## Maximum atomic spin moment, volume per atom and formation energy of crystals that contain aluminium from calculation

The following table reports calculated maximum atomic spin moment, volume per atom and formation energy for 13 crystals that contain aluminium, obtained with PBE in VASP 6.6.1. The mean atomic mass listed in the table is not a calculated quantity but follows directly from the chemical formula. Because PBE tends to overestimate volumes slightly, the resulting densities are usually slightly too low.

| crystal | max. spin moment of an atom (μB) | volume per atom (Å³) | mean atomic mass (u) | formation energy (eV/atom) |
|---|---|---|---|---|
| Mn2Al8Mo (C2/m) | 1.54 | 14.33 | 38 | −0.24 |
| V4Al13Ge4 (F-43m) | 0.00 | 16.85 | 40 | −0.16 |
| La2AlCo2B2 (C2/c) | 0.00 | 16.22 | 63 | −0.26 |
| ZrMn6Al6 (Immm) | 1.70 | 14.02 | 45 | −0.27 |
| Mn2Al8Ge (P2_1/c) | 0.00 | 15.99 | 36 | −0.13 |
| Ti3Al3Ru2 (Pmm2) | 0.24 | 15.06 | 53 | −0.48 |
| Hf2Al3Co (P6_3/mmc) | 0.65 | 16.25 | 83 | −0.49 |
| Cr4Al13Ga4 (F-43m) | 0.25 | 16.21 | 40 | −0.06 |
| AlCo2Ni (P-6m2) | 1.38 | 11.65 | 51 | −0.06 |
| ZrAl8Fe4 (I4/mmm) | 1.34 | 14.12 | 41 | −0.43 |
| SrAl4Co (Cmcm) | 0.00 | 18.95 | 42 | −0.28 |
| CaAl9Ni (P6_3/mmc) | 0.00 | 17.90 | 31 | −0.24 |
| Y6Al4Ni12Pt (Im-3m) | 0.00 | 16.00 | 67 | −0.61 |

For the majority of entries, a crystal whose volume per atom is larger than that of another has a smaller maximum atomic spin moment. This trend is not without exceptions. Hf2Al3Co has a larger volume per atom than Mn2Al8Ge (16.25 Å³ against 15.99 Å³), yet its maximum atomic spin moment is larger (0.65 μB against 0.00 μB).